# Lattice parameter c and density for a set of crystals of the NiAs type

Given: the lattice parameter c and density of 10 crystals of the NiAs type, as calculated with MACE-MPA-0 in MACE 0.3.16.

| crystal | c (Å) | density (g/cm³) |
|---|---|---|
| MoS | 7.21 | 7.305 |
| NiSi | 4.86 | 5.660 |
| NiSn | 5.14 | 8.340 |
| GaN | 5.02 | 7.178 |
| MoSb | 5.24 | 8.376 |
| CoSi | 5.08 | 5.934 |
| NiGe | 4.98 | 7.632 |
| PtSn | 5.55 | 12.448 |
| GeSb | 7.03 | 6.396 |
| KI | 8.70 | 2.935 |

Across this table, lattice parameter c and density vary without a clear connection. Those that contain nickel, 3 in all, average 4.99 Å in lattice parameter c. The remaining crystals average 6.26 Å.